Computed values of layer spacing, mean nearest-neighbour distance and energy above the bulk for sheets that contain sulfur

For 12 sheets that contain sulfur, the layer spacing, mean nearest-neighbour distance and energy above the bulk given below were calculated with SevenNet-0+D3(BJ), using SevenNet.

| crystal | form | layer spacing (Å) | mean nearest-neighbour distance (Å) | energy above the bulk (J/m²) |
|---|---|---|---|---|
| ZrHf4S10 | 2 layers | 5.74 | 2.540 | 0.437 |
| W2MoSe3S3 | 2 layers | 6.19 | 2.444 | 0.527 |
| Sn3Se2S4 | 2 layers | 5.86 | 2.605 | 0.304 |
| Sn2SeS3 | 2 layers | 5.91 | 2.599 | 0.303 |
| MoS2 | 4 layers | 5.95 | 2.403 | 0.513 |
| BiSbS3 | 3 layers | 9.08 | 2.647 | 0.384 |
| GaTlSeS | 4 layers | 7.84 | 2.528 | 0.432 |
| WMoS4 | 2 layers | 5.93 | 2.406 | 0.531 |
| HfSnSe2S2 | 3 layers | 5.83 | 2.591 | 0.357 |
| As2S3 | 2 layers | 4.71 | 2.315 | 0.456 |
| WSeS | 4 layers | 6.29 | 2.441 | 0.519 |
| W2SeS3 | 2 layers | 6.14 | 2.423 | 0.518 |

Crystals with a larger mean nearest-neighbour distance generally have a lower energy above the bulk. Although W2MoSe3S3 has a larger mean nearest-neighbour distance than As2S3 (2.444 Å and 2.315 Å), its energy above the bulk of 0.527 J/m² is higher than the 0.456 J/m² of As2S3. The energy above the bulk ranges from 0.303 J/m² for Sn2SeS3 to 0.531 J/m² for WMoS4. For the 3 crystals that contain tin, the energy above the bulk averages 0.321 J/m². The remaining crystals average 0.480 J/m².